### Crystals that contain germanium: Poisson's ratio, estimated Vickers hardness and density

For 9 crystals that contain germanium I calculated the Poisson's ratio, estimated Vickers hardness and density with PET-MAD-S 1.6, using UPET, and collected the results below.

| crystal | Poisson's ratio | estimated Vickers hardness (GPa) | density (g/cm³) |
|---|---|---|---|
| Si5Ge7 (Pm) | 0.24 | 6.92 | 4.1 |
| Si3GeC2 (P3m1) | 0.27 | 12.16 | 3.8 |
| Si3Ge4Sn3 (R3m) | 0.27 | 4.86 | 4.8 |
| Si3Ge2SnC2 (Cm) | 0.24 | 9.88 | 4.7 |
| Si2GeSn5 (I-42m) | 0.29 | 3.79 | 5.1 |
| Si4GeC3 (P-43m) | 0.19 | 19.65 | 3.7 |
| Si5Ge6Sn3 (R3m) | 0.27 | 5.33 | 4.6 |
| SiGe3 (P-4m2) | 0.25 | 6.32 | 4.6 |
| Si6GeSn (Cm) | 0.25 | 7.07 | 3.4 |

There is a rough inverse trend. A higher estimated Vickers hardness usually comes with a lower density. This does not hold for Si3GeC2 and Si6GeSn, though: the estimated Vickers hardness of Si3GeC2 is higher (12.16 GPa compared with 7.07 GPa), yet its density is higher than that of Si6GeSn (3.8 g/cm³ compared with 3.4 g/cm³). A further exception: Si3Ge2SnC2 has a higher estimated Vickers hardness than Si5Ge7 (9.88 GPa and 6.92 GPa), and still its density of 4.7 g/cm³ is higher than the 4.1 g/cm³ of Si5Ge7. The estimated Vickers hardness runs from 3.79 GPa for Si2GeSn5 up to 19.65 GPa for Si4GeC3.